**Results for silver-doped crystals: gap between filled and empty levels and maximum atomic spin moment**

The table lists the gap between filled and empty levels and maximum atomic spin moment of 6 silver-doped crystals, as calculated with LDA in CP2K. The geometries used here come from a relaxation carried out beforehand with PBEsol.

\begin{tabular}{lrrrr}
\hline
crystal & crystal structure & defect & gap between filled and empty levels (eV) & max. spin moment of an atom (μB) \\
\hline
ZrTi2Pb3O9 & Pmm2 & Ag-doped, cell of 30 atoms & 0.5 & 0.33 \\
SiGeO4 & P2\_1/c & Ag-doped, cell of 36 atoms & 0.4 & 0.34 \\
CsCdBr3 & P6\_3/mmc & Ag-doped, cell of 30 atoms & 0.3 & 0.25 \\
TiMnO3 & R3c & Ag-doped, cell of 40 atoms & 0.0 & 4.45 \\
MnO & R-3m & Ag-doped, −3.6\% biaxial strain in the (0001) plane, cell of 28 atoms & 0.0 & 4.57 \\
CsCdF3 & cubic perovskite & Ag-doped, cell of 35 atoms & 0.0 & 0.50 \\
\hline
\end{tabular}

On the whole, a larger maximum atomic spin moment goes together with a smaller gap between filled and empty levels in this table. The tendency does not hold for every pair. For Ag-doped ZrTi2Pb3O9, the maximum atomic spin moment is larger than for Ag-doped CsCdBr3 (0.33 μB and 0.25 μB), but the gap between filled and empty levels is larger (0.5 eV and 0.3 eV).